### Calculated defect formation energy and maximum shift of a host atom for point defects in crystals that contain germanium

The table below lists defect formation energy and maximum shift of a host atom for 12 point defects in crystals that contain germanium. All values are calculated, using r2SCAN in VASP 6.6.1.

```
crystal     crystal structure                                                       defect  defect formation energy (eV)  max. shift of a host atom (Å)
Si2Ge3Sn                 P3m1           Si-on-Ge antisite (next to 4 Si), cell of 24 atoms                          0.06                          0.038
SiGe                    P-6m2                          Ge-on-Si antisite, cell of 36 atoms                         -0.05                          0.040
Ge3Sn                      Cm  Ge-on-Sn antisite (next to 3 Ge and 1 Sn), cell of 24 atoms                         -0.25                          0.142
Si2GeSnC2                P3m1                          Si-on-Sn antisite, cell of 24 atoms                         -0.96                          0.231
GeSnO4                   Cmmm                                 Ge vacancy, cell of 23 atoms                         12.32                          0.250
Si8GeSn3                 P31m         Si vacancy (next to 1 Ge and 3 Sn), cell of 35 atoms                          1.23                          0.360
Pd2Pt2SiGe               Pmmm                          Pt-on-Si antisite, cell of 24 atoms                          3.17                          0.365
Ge4Te3S                    Pm                   Ge vacancy (site 3 of 4), cell of 31 atoms                          0.42                          0.365
In2GeTe4                    –                          In vacancy, sheet, cell of 27 atoms                          2.36                          0.395
GeAsSe                      –            Ge vacancy (site 1 of 2), sheet, cell of 23 atoms                          2.63                          0.919
Si5Ge7                     Pm                            Si interstitial, cell of 25 atoms                          4.18                          1.133
Si7Ge                    P3m1                            Xe interstitial, cell of 33 atoms                          8.42                          1.591
```

There is a rough trend. A higher defect formation energy mostly comes with a larger maximum shift of a host atom. The Ge vacancy in GeSnO4 and the In vacancy in In2GeTe4 go against this. The Ge vacancy in GeSnO4 has the higher defect formation energy of the two (12.32 eV against 2.36 eV), but its maximum shift of a host atom is smaller: 0.250 Å against 0.395 Å.